**Mean nearest-neighbour distance and surface energy of films that contain indium**

This table holds calculated values for 14 films that contain indium. It gives their mean nearest-neighbour distance and surface energy. PET-OMat-S in UPET was used.

```
crystal,crystal structure,film,mean nearest-neighbour distance (Å),surface energy (J/m²)
AlGaIn2N4(11-20),P3m1,5.1 Å,1.935,1.39
Sc4AlInN6(010),C2/m,9.4 Å,2.075,2.34
ScInN2(010),Pmc2_1,12.2 Å,2.095,1.28
TiNbInC(11-20),P-6m2,4.7 Å,2.287,2.07
In4AsP2N(11-20),R3m,10.1 Å,2.422,0.37
AlInAsP(11-20),R3m,6.1 Å,2.429,0.67
AlIn2P3(11-20),P3m1,6.1 Å,2.453,0.67
Al2InAs3(100),I-4m2,4.1 Å,2.461,0.50
Al2InSb3(100),I-4m2,8.9 Å,2.722,0.47
InAlSb2(010),Cm,11.5 Å,2.887,0.21
Al3In(100),I4/mmm,8.4 Å,2.951,0.56
AlInBi2(11-20),R-3m,8.5 Å,2.979,0.33
InTl(11-20),R-3m,7.0 Å,3.240,0.29
InBi(100),P4/nmm,12.4 Å,3.240,0.30
```

Crystals with a larger mean nearest-neighbour distance mostly have a lower surface energy. Compare Al3In(100) and In4AsP2N(11-20). Al3In(100) has a larger mean nearest-neighbour distance, 2.951 Å against 2.422 Å. Yet its surface energy is higher, 0.56 J/m² against 0.37 J/m².